**Calculated degrees of spin polarisation near the Fermi level of crystals of three elements**

The table lists the degrees of spin polarisation near the Fermi level of 9 crystals of three elements, calculated with revPBE in SIESTA. The geometries used here had been relaxed with PBEsol. The column of mean atomic mass follows from composition alone.

| crystal | structure | degree of spin polarisation (%) | mean atomic mass (u) |
|---|---|---|---|
| Cr3C2F | P-4m2 | 7.5 | 33.17 |
| K2MoCl6 | Fm-3m | 100.0 | 42.98 |
| BaRuO3 | cubic perovskite | 0.2 | 57.28 |
| CsMn2P2 | I4/mmm | 66.1 | 60.95 |
| Co3Ag3Sn2 | P4mm | 66.8 | 92.23 |
| Co3Ni3Pt2 | Pm | 70.7 | 92.88 |
| CoNiPt2 | Pmmm | 56.2 | 126.95 |
| CoCu2Pt3 | P3m1 | 41.7 | 128.54 |
| CoAgAu2 | C2/m | 70.5 | 140.19 |

In these data, the degree of spin polarisation near the Fermi level gives no clear indication of the mean atomic mass. K2MoCl6 shows the highest degree of spin polarisation near the Fermi level, 100.0 %, while BaRuO3 shows the lowest degree of spin polarisation near the Fermi level, 0.2 %. Co3Ni3Pt2 and CoAgAu2 match closely in degree of spin polarisation near the Fermi level (70.7 %, 70.5 %) but not in mean atomic mass (92.88 u, 140.19 u).